**Crystals that contain germanium: computed density and mean nearest-neighbour distance**

For 10 crystals that contain germanium, the density and mean nearest-neighbour distance given here come from r2SCAN calculations run in VASP. Mean atomic masses are taken from the formulas, not from the calculations.

```
crystal           mean atomic mass (u)  density (g/cm³)  mean nearest-neighbour distance (Å)
Si7GeC8 (Pm)                      22.8              3.6                                 1.89
GeO2 (rutile)                     34.9              6.2                                 1.88
Si2GeC (P-4m2)                    35.2              3.9                                 2.08
ZnGeN2 (Ima2)                     41.5              5.1                                 1.86
Ca6Ge2SO (Fm-3m)                  43.4              2.9                                 2.61
Ni2Si3Ge (Pn-3m)                  45.7              5.6                                 2.37
SiGe2 (Imma)                      57.8              4.4                                 2.41
Ru2SiGe (P-3m1)                   75.7              9.6                                 2.51
WMoSi2Ge2 (Cmm2)                  80.2              9.4                                 2.62
BaGe3 (R-3m)                      88.8              5.8                                 2.87
```

Where the mean nearest-neighbour distance is larger, the mean atomic mass is mostly higher too. Compare Si7GeC8 with ZnGeN2: the mean nearest-neighbour distance is 1.89 Å against 1.86 Å, while the mean atomic mass is 22.8 u against 41.5 u, so the mean atomic mass of Si7GeC8 is lower despite its larger mean nearest-neighbour distance. The mean nearest-neighbour distance ranges from 1.86 Å for ZnGeN2 to 2.87 Å for BaGe3. Similar mean nearest-neighbour distances (2.61 Å for Ca6Ge2SO, 2.62 Å for WMoSi2Ge2) come here with clearly different mean atomic masses, 43.4 u and 80.2 u.